The mean nearest-neighbour distance and Fermi velocity given below for 15 crystals of space group Fm-3m come from calculations with PBEsol in GPAW.

| crystal | mean nearest-neighbour distance (Å) | mean Fermi velocity (×10⁵ m/s) |
|---|---|---|
| GaNi3 | 2.4322 | 3.02 |
| CoCu3 | 2.4437 | 1.62 |
| Fe3Ge | 2.4492 | 2.77 |
| Mn3Ga | 2.4546 | 1.54 |
| TaNi3 | 2.5061 | 2.58 |
| Fe3Sn | 2.5670 | 3.35 |
| V3W | 2.6101 | 4.38 |
| Fe3Pb | 2.6175 | 3.31 |
| AlMo3 | 2.6950 | 4.51 |
| W3Mo | 2.7262 | 5.27 |
| NbW3 | 2.7515 | 7.85 |
| Ag3Sn | 2.8772 | 11.53 |
| In3Ge | 3.1319 | 12.07 |
| Ba3Sr | 4.1871 | 2.66 |
| Cs3Rb | 5.0872 | 4.46 |

There is a general tendency for the Fermi velocity to be higher where the mean nearest-neighbour distance is larger. Ba3Sr and V3W go against this tendency: with a mean nearest-neighbour distance of 4.1871 Å, Ba3Sr exceeds V3W (2.6101 Å) in this respect, yet its Fermi velocity, 2.66 ×10⁵ m/s, is lower than that of V3W, 4.38 ×10⁵ m/s. The highest Fermi velocity in the table belongs to In3Ge, at 12.07 ×10⁵ m/s, while Mn3Ga has the lowest, at 1.54 ×10⁵ m/s. Going down the group in the series Fe3Ge 2.77 ×10⁵ m/s, Fe3Sn 3.35 ×10⁵ m/s, Fe3Pb 3.31 ×10⁵ m/s, the Fermi velocity does not change in one direction throughout.